### Computed density, volume per atom and formation energy of crystals that contain palladium

r2SCAN calculations with the unnamed code were performed for 12 crystals that contain palladium, and the resulting density, volume per atom and formation energy are given in the table. The values of the mean atomic mass are derived from the composition alone and are not results of the calculations.

| crystal | structure | mean atomic mass (u) | density (g/cm³) | volume per atom (Å³) | formation energy (eV/atom) |
|---|---|---|---|---|---|
| CuPd2Sb | P3m1 | 100 | 9.740 | 16.97 | 0.09 |
| Pd3Rh5W | Imm2 | 113 | 13.199 | 14.23 | −0.08 |
| Cu2AuPdSn2 | I4mm | 111 | 10.678 | 17.31 | −0.15 |
| CoPdGe2 | Pmc2_1 | 78 | 8.935 | 14.43 | −0.26 |
| Ta2Pd5Ir5 | P2/m | 155 | 17.270 | 14.86 | −0.27 |
| LaPd3I2N2 | Cc | 92 | 6.480 | 23.70 | −0.30 |
| NiAgPd4Sn2 | Pmmm | 104 | 10.873 | 15.84 | −0.30 |
| NiPdSiGe | Pm | 66 | 7.879 | 14.01 | −0.40 |
| Zn4Ni2PdPt | Pmmm | 85 | 10.992 | 12.85 | −0.42 |
| PdPtRu3Si5 | P4mm | 75 | 9.455 | 13.09 | −0.43 |
| Pd2SiGe | Pmc2_1 | 78 | 8.421 | 15.46 | −0.45 |
| ScPd3 | Cu3Au type | 91 | 9.638 | 15.69 | −0.88 |

A broad positive correlation between density and mean atomic mass is observed, with a higher density mostly going together with a higher mean atomic mass. One counterexample is found in PdPtRu3Si5, whose density is higher than that of LaPd3I2N2 (9.455 g/cm³ against 6.480 g/cm³) while its mean atomic mass is lower (75 u against 92 u). LaPd3I2N2 is found to be less dense than PdPtRu3Si5, although its atoms are heavier. This is explained by the larger volume per atom of LaPd3I2N2, 23.70 Å³ against 13.09 Å³.